**Computed density of states near the Fermi level and mean nearest-neighbour distance for a set of films with (11-20) faces**

Below we give the density of states near the Fermi level and mean nearest-neighbour distance for 15 films with (11-20) faces, as calculated with PBE in CP2K.

```
crystal,crystal structure,film,DOS within 0.2 eV of the Fermi level (states/eV per atom),mean nearest-neighbour distance (Å)
Nb2C(11-20),CdI2 type,4.7 Å,0.86,2.098
HfTaO4(11-20),R-3m,5.3 Å,0.23,2.062
NiTe(11-20),–,"8 Å, Te at the surface",0.76,2.557
PtTeSe(11-20),P3m1,9.8 Å,0.38,2.545
IrRu(11-20),WC type,8.1 Å,1.59,2.598
TaN(11-20),–,"9 Å, Ta at the surface",0.53,2.155
CaSi2(11-20),CdI2 type,11.6 Å,0.19,2.627
TiMoN2(11-20),P-3m1,9.9 Å,0.49,2.089
Ca2N(11-20),R-3m,5.4 Å,0.63,2.266
MoC(11-20),WC type,5.8 Å,0.56,2.099
Si3Ge2C(11-20),P3m1,5.4 Å,0.41,2.166
Li(11-20),–,"8 Å, Li at the surface",0.52,2.993
TaNbC2(11-20),P-6m2,9.2 Å,0.55,2.093
ZrNb2N3(11-20),–,"9 Å, Zr at the surface",0.53,2.185
Si4GeC(11-20),P3m1,5.5 Å,0.33,2.113
```

Across the table, the density of states near the Fermi level gives no clear indication of the mean nearest-neighbour distance.